The table lists the Fermi velocity and lattice parameter a of 9 crystals of space group R-3m, calculated with PBE+D3(BJ) in Quantum ESPRESSO.

| crystal | mean Fermi velocity (×10⁵ m/s) | a (Å) |
|---|---|---|
| Ca2N | 4.412 | 3.562 |
| HgBiO2 | 3.315 | 3.609 |
| Al2SbP | 8.812 | 3.658 |
| Ca2O | 2.265 | 3.511 |
| Al2PN | 8.297 | 3.128 |
| AlGa | 14.135 | 2.887 |
| Al2AsP | 7.242 | 3.592 |
| CuCl2 | 1.471 | 3.487 |
| Ca2P | 2.769 | 4.157 |

In these results, lattice parameter a and Fermi velocity did not appear to be related in any clear way.